This table covers 17 crystals that contain aluminium. Its columns show the volume per atom and effective hole mass. Each value is the result of a calculation with r2SCAN, done in VASP.

| crystal | volume per atom (Å³) | hole mass (mₑ) |
|---|---|---|
| HfAl2PbO6 (R32) | 10.40 | 1.33 |
| ScAl2InN4 (P4/mmm) | 10.41 | 0.49 |
| Sc6AlInN8 (Pmm2) | 11.26 | 0.46 |
| LuSc2AlN4 (I-4m2) | 11.33 | 0.33 |
| La2AlBiO6 (P-6m2) | 15.78 | 1.06 |
| Al3As2N (Cmc2_1) | 17.58 | 0.52 |
| Sc2AlGaS6 (Cm) | 20.30 | 1.32 |
| GaAlP2 (R3m) | 20.67 | 0.28 |
| Al3GaSbAs3 (Amm2) | 24.48 | 0.22 |
| AlGaInAs3 (P3m1) | 24.65 | 0.14 |
| ScAlGa4In2As8 (Pm) | 24.94 | 0.19 |
| Al8Sb4As3P (C2) | 25.63 | 0.28 |
| AlIn5As3P3 (Cm) | 26.09 | 0.14 |
| Al6Sb4AsP (Pm) | 26.71 | 0.23 |
| AlGaInSb2P (C222_1) | 27.76 | 0.14 |
| AlGa3InSb4As (Cm) | 28.73 | 0.09 |
| Al5Ga3Sb8 (Cm) | 29.30 | 0.14 |

The volume per atom ranges from 10.40 Å³ for HfAl2PbO6 up to 29.30 Å³ for Al5Ga3Sb8. The volume per atom and the effective hole mass tend to move in opposite directions. Where the volume per atom is larger, the effective hole mass is usually smaller. Not every crystal fits. Sc2AlGaS6 has a larger volume per atom than Sc6AlInN8, 20.30 Å³ against 11.26 Å³. Yet its effective hole mass is larger, 1.32 mₑ against 0.46 mₑ. A further case involves Al6Sb4AsP and AlGaInAs3. With a volume per atom of 26.71 Å³, Al6Sb4AsP is ahead of AlGaInAs3, which has 24.65 Å³. But the effective hole mass of Al6Sb4AsP comes to 0.23 mₑ, and that of AlGaInAs3 to 0.14 mₑ. So the effective hole mass of Al6Sb4AsP is larger. By volume per atom, HfAl2PbO6 and ScAl2InN4 are almost twins, at 10.40 Å³ and 10.41 Å³. By effective hole mass they are not. It is 1.33 mₑ for HfAl2PbO6 and 0.49 mₑ for ScAl2InN4. Split the table in two. The 4 crystals that contain nitrogen average 12.64 Å³ in volume per atom, the rest 23.50 Å³.